For 19 crystals of space group Cmmm, we calculated the density and mean nearest-neighbour distance with SevenNet-0, using SevenNet, and collect the results here. Mean atomic mass is set by the formula alone and is not a calculated quantity.

<table>
<tr><th>crystal</th><th>density (g/cm³)</th><th>mean atomic mass (u)</th><th>mean nearest-neighbour distance (Å)</th></tr>
<tr><td>Fe2Co3Pt</td><td>11.301</td><td>81</td><td>2.386</td></tr>
<tr><td>HfSn2Pb3O9</td><td>9.226</td><td>79</td><td>2.198</td></tr>
<tr><td>IrRuO4</td><td>9.071</td><td>60</td><td>1.973</td></tr>
<tr><td>Fe3Co</td><td>8.373</td><td>57</td><td>2.436</td></tr>
<tr><td>ZrTi2Pb3O9</td><td>7.864</td><td>64</td><td>2.108</td></tr>
<tr><td>Al4NiCu2Ir</td><td>7.647</td><td>61</td><td>2.549</td></tr>
<tr><td>Pb2Br2O</td><td>6.955</td><td>118</td><td>2.765</td></tr>
<tr><td>La4TeSO4</td><td>6.066</td><td>78</td><td>2.599</td></tr>
<tr><td>SiGeSn2O8</td><td>6.036</td><td>39</td><td>1.885</td></tr>
<tr><td>Sr3HfTi2O9</td><td>5.831</td><td>45</td><td>2.129</td></tr>
<tr><td>NbSbO4</td><td>5.551</td><td>46</td><td>2.059</td></tr>
<tr><td>TiGeSe4</td><td>5.007</td><td>73</td><td>2.530</td></tr>
<tr><td>BaSrO4</td><td>4.983</td><td>48</td><td>1.896</td></tr>
<tr><td>CoNi3Si8</td><td>4.805</td><td>38</td><td>2.325</td></tr>
<tr><td>NbVS4</td><td>3.924</td><td>45</td><td>2.379</td></tr>
<tr><td>LiNiF4</td><td>3.673</td><td>24</td><td>1.895</td></tr>
<tr><td>K2BiSbF12</td><td>3.605</td><td>40</td><td>2.067</td></tr>
<tr><td>TiAl2</td><td>3.524</td><td>34</td><td>2.725</td></tr>
<tr><td>RbKAl2F8</td><td>3.240</td><td>28</td><td>2.000</td></tr>
</table>

Of all entries, Fe2Co3Pt has the highest density, at 11.301 g/cm³, and RbKAl2F8 the lowest, at 3.240 g/cm³. On the whole, entries whose density is higher also show a higher mean atomic mass. Despite a density of 9.071 g/cm³, higher than the 6.955 g/cm³ of Pb2Br2O, IrRuO4 has a mean atomic mass of 60 u, which is lower than the 118 u of Pb2Br2O. Despite heavier atoms, Pb2Br2O is less dense than IrRuO4. Each atom takes up 28.184 Å³, against 10.901 Å³, and that accounts for the difference. For the 3 crystals that contain fluorine, the mean density is 3.506 g/cm³, compared with 6.635 g/cm³ for all other entries. Some of these crystals exist only on paper, and calculations like these cannot tell which ones can be made.